# Density and maximum zone-centre phonon frequency without LO shift for crystals that contain barium: calculated values

The table below lists density and maximum zone-centre phonon frequency without LO shift for 17 crystals that contain barium, all calculated with SevenNet-0 in SevenNet 0.13.0.

\begin{tabular}{lrr}
\hline
crystal & density (g/cm³) & max. phonon at Γ, no LO shift (cm⁻¹) \\
\hline
BaCaFeH6 (F-43m) & 3.7 & 1626.9 \\
Ba3Mg2HgB3O9F3 (R3) & 4.8 & 1265.7 \\
Ba2LiAlO4 (P4/mmm) & 5.0 & 841.4 \\
BaHfTi2O6 (P4/mmm) & 6.9 & 799.3 \\
BaSrHf2O6 (P4/mmm) & 7.8 & 747.7 \\
BaCaTiSnO6 (I-4) & 5.6 & 747.0 \\
BaSrTiSnO6 (Pmmm) & 6.0 & 722.0 \\
BaZrO2F2 (R3m) & 5.4 & 686.5 \\
BaCaSnO4 (Cmc2\_1) & 5.4 & 673.5 \\
Ba3SrBi2O9 (P-3m1) & 6.7 & 636.4 \\
BaCaRu2O6 (I-42m) & 6.2 & 516.1 \\
BaHfFe2Si2 (P4mm) & 6.7 & 400.0 \\
Ba2ZnS3 (P-6) & 3.2 & 301.5 \\
BaNa3LuSe4 (P-43m) & 3.7 & 204.0 \\
BaLiBi (P-62m) & 5.5 & 196.5 \\
Ba2SrCaAg4Bi4 (C2/m) & 7.3 & 121.5 \\
Ba4Sb3 (I-43d) & 5.1 & 77.3 \\
\hline
\end{tabular}

The density runs from 3.2 g/cm³ for Ba2ZnS3 up to 7.8 g/cm³ for BaSrHf2O6. For these crystals, the density does not follow the maximum zone-centre phonon frequency without LO shift in any consistent way.

For BaSrHf2O6 the maximum zone-centre phonon frequency without LO shift is 747.7 cm⁻¹, for BaCaTiSnO6 it is 747.0 cm⁻¹, which is nearly the same. The density, however, is 7.8 g/cm³ for BaSrHf2O6 and 5.6 g/cm³ for BaCaTiSnO6. The 3 crystals that contain hafnium have a mean density of 7.1 g/cm³, and the others one of 5.3 g/cm³.